### Calculated gap between filled and empty levels and defect formation energy for sulfur vacancies

Listed below are 12 sulfur vacancies. Their gap between filled and empty levels and defect formation energy were calculated in Quantum ESPRESSO 7.5 with PBEsol.

| crystal | crystal structure | defect | gap between filled and empty levels (eV) | defect formation energy (eV) |
|---|---|---|---|---|
| SnPb4TeS4 | R3m | S vacancy (site 4 of 4), cell of 29 atoms | 0.099 | 2.00 |
| MgZn2CdS4 | Amm2 | S vacancy (next to 2 Mg and 2 Zn), cell of 31 atoms | 1.743 | 4.03 |
| Zn6Te2SeS3 | Pmm2 | S vacancy (site 1 of 3), cell of 23 atoms | 1.186 | 3.26 |
| CdS | zinc blende | S vacancy, cell of 31 atoms | 1.777 | 2.80 |
| NaS | P-62m | S vacancy (site 2 of 2), cell of 35 atoms | 1.043 | 0.64 |
| Mg3Zn5S8 | Pm | S vacancy (site 6 of 8), cell of 31 atoms | 1.473 | 3.90 |
| Cd2TeS | R3m | S vacancy (site 1 of 2), cell of 31 atoms | 0.243 | 2.73 |
| Na2Be3S4 | P-6m2 | S vacancy (3-fold site), cell of 26 atoms | 1.807 | 5.23 |
| S | P3_121 | S vacancy, cell of 23 atoms | 0.132 | 1.18 |
| Li3BS3 | Pnma | S vacancy (site 1 of 2), cell of 27 atoms | 1.657 | 3.90 |
| Mg3ZnS4 | Cmmm | S vacancy (next to 4 Mg and 2 Zn), cell of 31 atoms | 1.111 | 3.30 |
| SrMg2CS | P3m1 | S vacancy, cell of 29 atoms | 1.047 | 4.07 |

Crystals with a larger gap between filled and empty levels mostly have a higher defect formation energy. The S vacancy in CdS and the S vacancy in SrMg2CS go against this. The S vacancy in CdS has the larger gap between filled and empty levels (1.777 eV against 1.047 eV) but a lower defect formation energy (2.80 eV against 4.07 eV). The gap between filled and empty levels of the S vacancy in CdS (1.777 eV) is close to that of the S vacancy in Na2Be3S4 (1.807 eV), while their defect formation energy differs clearly, 2.80 eV against 5.23 eV.

Each defect is neutral, and its energy counts atoms as exchanged with the pure elements.